### Effective electron mass, volume per atom and band gap of crystals that contain yttrium

The table below lists the effective electron mass, volume per atom and band gap of 17 crystals that contain yttrium, as calculated with LDA in VASP 6.6.1.

```
crystal      structure  electron mass (mₑ)  volume per atom (Å³)  band gap (eV)
YInAg2Te4       P222_1                0.15                 33.24          0.726
YInN2             P3m1                0.12                 16.09          0.547
YGaInN3             Cm                0.34                 14.28          1.786
La2LuYO6            Pm                1.26                 13.90          3.880
YAuS2O8           Amm2                0.53                 13.60          1.545
YInN2         I4_1/amd                0.20                 13.21          1.411
YGaBiN3           P3m1                0.16                 13.08          0.486
Y2Si3O9       P6_3/mcm                0.54                 12.95          4.584
Y2Sc2InN5         C2/m                0.34                 12.44          0.585
YGa2N3          P2_1/m                0.26                 12.42          1.299
LuYO3             P3m1                0.80                 12.36          4.297
YSc2In2N5          R3m                0.34                 12.06          0.595
YSc2InN4          Pmm2                0.25                 12.05          0.606
Y2ScGaN4          R-3m                0.30                 11.98          0.440
Y2AlInO6            R3                0.42                 11.95          3.566
Y2Sc4AlInN8       Fmmm                0.24                 11.56          0.450
YAlGaN3           P3m1                0.38                 10.43          0.874
```

In general, a larger band gap goes together with a larger effective electron mass. Compare YInAg2Te4 with Y2ScGaN4. The band gap is larger for YInAg2Te4 (0.726 eV, against 0.440 eV), while the effective electron mass of YInAg2Te4 is smaller (0.15 mₑ, against 0.30 mₑ).

Likewise, YInN2 (I4_1/amd) has a larger band gap than Y2Sc2InN5, 1.411 eV as opposed to 0.585 eV, but its effective electron mass of 0.20 mₑ is smaller than that of Y2Sc2InN5, which is 0.34 mₑ. The largest effective electron mass is found for La2LuYO6 and the smallest for YInN2 (P3m1). A mean effective electron mass of 0.71 mₑ is found for the 5 crystals that contain oxygen, compared with 0.26 mₑ for the rest.